The following 13 films that contain zinc were calculated with PBEsol, using VASP. For each crystal the table shows the work function and mean nearest-neighbour distance.

| crystal | crystal structure | film | work function (eV) | mean nearest-neighbour distance (Å) |
|---|---|---|---|---|
| Mg3Zn2O5(100) | C2/m | 4.3 Å | 5.24 | 1.886 |
| ZnCuO2(11-20) | P3m1 | 9.6 Å | 5.69 | 1.894 |
| ZnAlNiSn(10-10) | – | 7 Å, Al at the surface | 4.31 | 2.444 |
| Zn3Ni2Cu(110) | P4/mmm | 7.6 Å | 4.65 | 2.453 |
| ZnCu(110) | CsCl type | 6.2 Å | 4.74 | 2.502 |
| ZnInNiBi(11-20) | P3m1 | 6.4 Å | 4.44 | 2.536 |
| LuZnInNi(110) | F-43m | 4.6 Å | 3.83 | 2.598 |
| LaZnNi(10-10) | P-62m | 18.5 Å | 2.77 | 2.676 |
| Ti2ZnPd(110) | P4/mmm | 9.0 Å | 4.62 | 2.680 |
| Zr3TaZnPt(100) | – | 11 Å, Ta at the surface | 3.75 | 2.732 |
| Zr3HfZnPt(100) | – | 11 Å, Hf at the surface | 3.96 | 2.751 |
| ZrHfZn(110) | I4mm | 6.8 Å | 4.16 | 2.784 |
| Y3Zn2CdPt3(110) | – | 8 Å, Zn at the surface | 3.64 | 2.814 |

Of all the crystals listed, ZnCuO2(11-20) has the largest work function, at 5.69 eV. The smallest value belongs to LaZnNi(10-10), at 2.77 eV. The mean nearest-neighbour distance and the work function tend to move in opposite directions here: a larger mean nearest-neighbour distance usually comes with a smaller work function. Compare ZrHfZn(110) with LaZnNi(10-10). Although ZrHfZn(110) has the larger mean nearest-neighbour distance (2.784 Å versus 2.676 Å), its work function of 4.16 eV is larger than the 2.77 eV of LaZnNi(10-10). LaZnNi(10-10) and Ti2ZnPd(110) have nearly the same mean nearest-neighbour distance (2.676 Å and 2.680 Å) but clearly different work functions: 2.77 eV and 4.62 eV. The 3 crystals that contain copper have a mean work function of 5.03 eV, compared with 4.07 eV for the others.